## Density of states near the Fermi level and layer spacing of sheets that contain tantalum

We calculated the density of states near the Fermi level and layer spacing of 12 sheets that contain tantalum with PBE+D3(BJ), running the calculations in VASP. The table gathers the results.

| crystal | form | DOS within 0.2 eV of the Fermi level (states/eV per atom) | layer spacing (Å) |
|---|---|---|---|
| Ta2CS2 | 2 layers | 0.26 | 8.39 |
| Ta2NiSe5 | 2 layers | 0.20 | 6.38 |
| TaS2 | parallel, S over a hollow | 0.73 | 5.98 |
| TaAsCl | 3 layers | 0.50 | 6.96 |
| TaTe2 | 5 layers | 0.80 | 6.62 |
| TaWTe4 | 2 layers | 0.54 | 6.75 |
| Ta2WS6 | 2 layers | 0.54 | 5.95 |
| Ta2SiS2 | parallel, S over Si | 0.34 | 8.58 |
| TaSe2 | turned 180°, Se over Se | 0.80 | 6.84 |
| TaMoTe2S2 | 2 layers | 0.73 | 6.77 |
| TaNbS2O2 | 2 layers | 0.40 | 5.72 |
| TaSbSe4 | 2 layers | 0.30 | 6.20 |

The density of states near the Fermi level and the layer spacing do not follow each other in any clear way across these crystals. The 3 crystals that contain tellurium have a mean density of states near the Fermi level of 0.69 states/eV per atom. For the others the mean is 0.45 states/eV per atom.